Values of mean nearest-neighbour distance, minimum direct gap and density were calculated for 6 crystals that contain cadmium using PBEsol in VASP and are tabulated here.

```
crystal     structure  mean nearest-neighbour distance (Å)  minimum direct gap (eV)  density (g/cm³)
Mg5Cd3S8         Cmm2                                2.459                     2.23            3.180
V2Cd2O7         Fd-3m                                1.938                     1.75            5.962
MgBeCd2S4        P3m1                                2.346                     1.70            3.721
Mg3Zn2CdO6         Pm                                1.987                     1.12            4.547
Zn4CdO5            Cm                                1.992                     0.26            5.982
Cd4TeSe3         Pmm2                                2.659                     0.32            5.701
```

Of the crystals in the table, Zn4CdO5 has the highest density, at 5.982 g/cm³, and Mg5Cd3S8 has the lowest density, at 3.180 g/cm³. There is an inverse tendency: where the density is higher, the minimum direct gap is usually smaller. V2Cd2O7 is an exception to this: its density is higher than that of Mg3Zn2CdO6 (5.962 g/cm³ against 4.547 g/cm³), yet its minimum direct gap is larger (1.75 eV against 1.12 eV). A close match in density (5.962 g/cm³ for V2Cd2O7, 5.982 g/cm³ for Zn4CdO5) does not carry over to minimum direct gap, which is 1.75 eV for V2Cd2O7 and 0.26 eV for Zn4CdO5.